We consider 16 point defects in crystals that contain molybdenum. Their maximum shift of a host atom and density of states near the Fermi level, given in the table, are results of PBE+D3(BJ) calculations carried out in VASP.

```json
[
  {"crystal": "NbW2MoSe8", "crystal structure": "Pmm2", "defect": "W vacancy (site 2 of 2), cell of 23 atoms", "max. shift of a host atom (Å)": 0.069, "DOS within 0.4 eV of the Fermi level (states/eV per atom)": 0.636},
  {"crystal": "TaMoTe2S2", "crystal structure": "P-6m2", "defect": "Cu interstitial, cell of 25 atoms", "max. shift of a host atom (Å)": 0.365, "DOS within 0.4 eV of the Fermi level (states/eV per atom)": 0.569},
  {"crystal": "NbMoS4", "crystal structure": "Pmma", "defect": "Nb vacancy, cell of 23 atoms", "max. shift of a host atom (Å)": 0.090, "DOS within 0.4 eV of the Fermi level (states/eV per atom)": 0.568},
  {"crystal": "NbMoSe2S2", "crystal structure": "P3m1", "defect": "S vacancy (next to 3 Mo), cell of 23 atoms", "max. shift of a host atom (Å)": 0.061, "DOS within 0.4 eV of the Fermi level (states/eV per atom)": 0.473},
  {"crystal": "TaMoS4", "crystal structure": "P-6m2", "defect": "Ta-on-Mo antisite, cell of 24 atoms", "max. shift of a host atom (Å)": 0.029, "DOS within 0.4 eV of the Fermi level (states/eV per atom)": 0.447},
  {"crystal": "NbMo3S8", "crystal structure": "P-6m2", "defect": "Mo vacancy (site 1 of 2), cell of 35 atoms", "max. shift of a host atom (Å)": 0.113, "DOS within 0.4 eV of the Fermi level (states/eV per atom)": 0.409},
  {"crystal": "Ta2Mo2SeS7", "crystal structure": "P3m1", "defect": "Mo vacancy (site 2 of 2), cell of 35 atoms", "max. shift of a host atom (Å)": 0.316, "DOS within 0.4 eV of the Fermi level (states/eV per atom)": 0.395},
  {"crystal": "TiMo3Te4S4", "crystal structure": "P3m1", "defect": "Te-on-S antisite (site 1 of 4), cell of 36 atoms", "max. shift of a host atom (Å)": 0.128, "DOS within 0.4 eV of the Fermi level (states/eV per atom)": 0.373},
  {"crystal": "ReMoS4", "crystal structure": "Pmma", "defect": "Mo-on-Re antisite, cell of 24 atoms", "max. shift of a host atom (Å)": 0.087, "DOS within 0.4 eV of the Fermi level (states/eV per atom)": 0.367},
  {"crystal": "TiMo3S8", "crystal structure": "P-6m2", "defect": "Mo vacancy (site 1 of 2), cell of 35 atoms", "max. shift of a host atom (Å)": 0.102, "DOS within 0.4 eV of the Fermi level (states/eV per atom)": 0.365},
  {"crystal": "TiMoS4", "crystal structure": "P-6m2", "defect": "S vacancy (next to 3 Mo), cell of 23 atoms", "max. shift of a host atom (Å)": 0.078, "DOS within 0.4 eV of the Fermi level (states/eV per atom)": 0.322},
  {"crystal": "NbMoSe4", "crystal structure": "P-6m2", "defect": "Nb vacancy, cell of 23 atoms", "max. shift of a host atom (Å)": 0.068, "DOS within 0.4 eV of the Fermi level (states/eV per atom)": 0.291},
  {"crystal": "ReMoTeS3", "crystal structure": "P3m1", "defect": "Te vacancy, cell of 23 atoms", "max. shift of a host atom (Å)": 0.078, "DOS within 0.4 eV of the Fermi level (states/eV per atom)": 0.285},
  {"crystal": "NbW2MoS8", "crystal structure": "P3m1", "defect": "Nb-on-W antisite (site 2 of 2), cell of 36 atoms", "max. shift of a host atom (Å)": 0.036, "DOS within 0.4 eV of the Fermi level (states/eV per atom)": 0.265},
  {"crystal": "TaMo3Te2S6", "crystal structure": "P-6m2", "defect": "Te vacancy, cell of 35 atoms", "max. shift of a host atom (Å)": 0.084, "DOS within 0.4 eV of the Fermi level (states/eV per atom)": 0.253},
  {"crystal": "TaMoSe2S2", "crystal structure": "P3m1", "defect": "Se vacancy (next to 3 Ta), cell of 23 atoms", "max. shift of a host atom (Å)": 0.331, "DOS within 0.4 eV of the Fermi level (states/eV per atom)": 0.228}
]
```

The density of states near the Fermi level is highest for the W vacancy in NbW2MoSe8, which reaches 0.636 states/eV per atom, and lowest for the Se vacancy in TaMoSe2S2, which has 0.228 states/eV per atom. For these crystals, knowing the maximum shift of a host atom tells us little about the density of states near the Fermi level. With maximum shifts of a host atom of 0.069 Å and 0.068 Å, the W vacancy in NbW2MoSe8 and the Nb vacancy in NbMoSe4 are almost alike in this respect, yet the density of states near the Fermi level is 0.636 states/eV per atom for the one and 0.291 states/eV per atom for the other.